Calculated longitudinal speed of sound, maximum zone-centre phonon frequency without LO shift and elastic constant C13 of crystals that contain oxygen

Calculations with SevenNet-l3i5+D3(BJ) in SevenNet gave the longitudinal speed of sound, maximum zone-centre phonon frequency without LO shift and elastic constant C13 of 14 crystals that contain oxygen, which are listed in the table.

```
crystal              longitudinal speed of sound (km/s)  max. phonon at Γ, no LO shift (cm⁻¹)  C13 (GPa)
Zr4HfO10 (I4/mmm)                                   7.2                                 674.0        134
ZrTiZn2O6 (R3)                                      7.0                                 736.5        130
ScTaO4 (I-4m2)                                      6.4                                 665.0        128
HfZn2SnO6 (R3)                                      6.0                                 712.8        118
ScGaIn2O6 (R3)                                      6.5                                 614.8        115
AlIn3O6 (R3)                                        6.4                                 632.2        106
ZnO (wurtzite)                                      5.8                                 526.6        104
ZnInTlO4 (R3m)                                      4.8                                 550.3         93
ScZnInO4 (R3m)                                      6.3                                 602.3         90
MgCdGe2O6 (R3)                                      6.6                                 677.9         87
Li2TaOF5 (P3_1)                                     4.5                                 902.7         36
Li2SbOF5 (P3_1)                                     4.9                                 844.3         34
Na2InH4O4F (P4/nmm)                                 4.1                                3384.1         26
LiAsO3 (R-3c)                                       4.4                                 861.6          3
```

The highest elastic constant C13 in the table belonged to Zr4HfO10 (134 GPa), the lowest to LiAsO3 (3 GPa). Crystals with a higher longitudinal speed of sound mostly had a higher elastic constant C13 as well.

An exception appeared between MgCdGe2O6 and HfZn2SnO6. The longitudinal speed of sound was 6.6 km/s for MgCdGe2O6 and 6.0 km/s for HfZn2SnO6, but the elastic constant C13 was 87 GPa and 118 GPa, so the elastic constant C13 of MgCdGe2O6 was lower. The 3 crystals that contain lithium had a mean elastic constant C13 of 24 GPa. The others had a mean of 103 GPa.